# A table of crystals that contain ruthenium: density of states near the Fermi level and net spin moment per atom

What follows is a set of 8 crystals that contain ruthenium, with the density of states near the Fermi level and net spin moment per atom of each worked out by calculation with r2SCAN in VASP 6.6.1. Before any of these values were calculated, the structures were relaxed using PBE.

| crystal | structure | DOS within 0.2 eV of the Fermi level (states/eV per atom) | net moment per atom (μB) |
|---|---|---|---|
| FeRu | CsCl type | 1.10 | 1.96 |
| NaLaRu2O6 | P4/mmm | 0.71 | 0.00 |
| Ti3CoRuMo | P4mm | 0.66 | 0.08 |
| Sr2TiRuO6 | P4/mmm | 0.38 | 0.20 |
| RbLaRu2O6 | P4/mmm | 0.33 | 0.40 |
| KLaRu2O6 | P4/mmm | 0.29 | 0.40 |
| Ba2ZrRuO6 | Fm-3m | 0.27 | 0.20 |
| SrRuO3 | cubic perovskite | 0.24 | 0.45 |

Plotting the net spin moment per atom against the density of states near the Fermi level for these crystals would give a scatter with no clear trend. For net spin moment per atom, FeRu sits at the upper end of the table with 1.96 μB and NaLaRu2O6 at the lower end with 0.00 μB.

Not all of these crystals have necessarily been made, and calculations like these cannot show whether they can be. Some exist only in theory.